For 12 crystals that contain bismuth, we calculated volume per atom and density with LDA, using CP2K 2026.2. The results are given in the following table. Note on the table: the mean atomic mass follows from the formula and is not an output of the calculations. The densities here are likely slightly too high, because LDA usually gives volumes slightly smaller than measured.

| crystal | volume per atom (Å³) | mean atomic mass (u) | density (g/cm³) |
|---|---|---|---|
| Cd2Ag3BiO6 (C2/m) | 15.3 | 71.12 | 7.72 |
| Zr2GaBi (Amm2) | 21.0 | 115.29 | 9.12 |
| Al2In2BiP3 (Pm) | 24.8 | 73.19 | 4.90 |
| KBiS2 (R-3m) | 25.8 | 78.05 | 5.03 |
| Ga2GeBi2Te7 (P-3m1) | 28.6 | 126.94 | 7.36 |
| CaMg2Bi2 (P-3m1) | 28.7 | 101.33 | 5.86 |
| Na3Bi (P6_3/mmc) | 29.0 | 69.49 | 3.98 |
| Ge3Bi2Te6 (R3m) | 29.1 | 127.40 | 7.27 |
| Bi2Te2Se (C2/m) | 30.4 | 150.43 | 8.21 |
| GaBi2SbTe6 (Cm) | 32.2 | 137.50 | 7.09 |
| PbBi2Te4 (R3m) | 33.0 | 162.22 | 8.16 |
| Bi2Te3 (C2/m) | 33.6 | 160.15 | 7.90 |

The volume per atom and the mean atomic mass tend to rise together: a larger volume per atom usually comes with a higher mean atomic mass. An exception is found in Na3Bi and Zr2GaBi. The volume per atom is 29.0 Å³ for Na3Bi and 21.0 Å³ for Zr2GaBi, so Na3Bi has the larger volume per atom, while its mean atomic mass, 69.49 u, is lower than that of Zr2GaBi, 115.29 u. If the table is split into the 6 crystals that contain tellurium and the remainder, the mean volume per atom is 31.2 Å³ in the first group and 24.1 Å³ in the second.